Table of maximum zone-centre phonon frequency without LO shift, elastic constant C12 and transverse speed of sound for crystals of three elements

I calculated the maximum zone-centre phonon frequency without LO shift, elastic constant C12 and transverse speed of sound of 8 crystals of three elements with PBEsol in the unnamed plane-wave code, and the table below lists the results.

```
crystal           max. phonon at Γ, no LO shift (cm⁻¹)  C12 (GPa)  transverse speed of sound (km/s)
TiVB2 (P4/mmm)                                  690.99        207                             5.028
Ta3W2N5 (P-6m2)                                 614.27        196                             3.574
HfW2C3 (P-3m1)                                  668.54        175                             3.563
Ga4InN5 (R-3m)                                  621.90        135                             4.172
PtWGe2 (Heusler)                                193.59        129                             2.305
KAsO2 (R-3m)                                    438.81         63                             3.418
Zn5Cd2S7 (R3m)                                  342.92         54                             2.486
MgGeSe3 (R-3)                                   261.34         54                             2.071
```

Averaged over the 3 crystals that contain tungsten, the elastic constant C12 is 167 GPa. For the rest it is 103 GPa. On the whole, the transverse speed of sound is higher where the elastic constant C12 is higher. Compare Ta3W2N5 with Ga4InN5: the first has the higher elastic constant C12 (196 GPa against 135 GPa) and still the lower transverse speed of sound (3.574 km/s against 4.172 km/s).